Computed change in volume per atom, maximum gap near the Fermi level and distance to the site's neighbours of point defects in crystals that contain selenium

This entry collects change in volume per atom, maximum gap near the Fermi level and distance to the site's neighbours of 6 point defects in crystals that contain selenium, each obtained with GFN1-xTB in tblite 0.8.0.

```
crystal,crystal structure,defect,change in volume (%),max. gap near the Fermi level (eV),mean distance to neighbours (Å)
WMoSe2S2,P3m1,"N-doped, cell of 36 atoms",-0.716,0.51,1.9908
W2SeS3,P3m1,12.5% V,-1.915,0.60,2.3799
WSe2,P6_3/mmc,"V-doped, −4.5% biaxial strain in the (0001) plane, cell of 24 atoms",-1.380,0.58,2.4178
WSeS,P-6m2,"Mo-doped, cell of 24 atoms",0.301,1.03,2.4516
MoSe2,P6_3/mmc,"12.5% Nb, +3% biaxial strain in the (0001) plane",-1.834,0.81,2.5466
MoSeS,P-6m2,"Sb-doped, cell of 24 atoms",-2.261,0.66,2.8123
```

Mo-doped WSeS has the largest maximum gap near the Fermi level in the table (1.03 eV), and N-doped WMoSe2S2 has the smallest maximum gap near the Fermi level (0.51 eV). In general, the distance to the site's neighbours is larger where the maximum gap near the Fermi level is larger. Compare Mo-doped WSeS with Sb-doped MoSeS: the maximum gap near the Fermi level is 1.03 eV against 0.66 eV, while the distance to the site's neighbours is 2.4516 Å against 2.8123 Å, so the distance to the site's neighbours of Mo-doped WSeS is smaller despite its larger maximum gap near the Fermi level.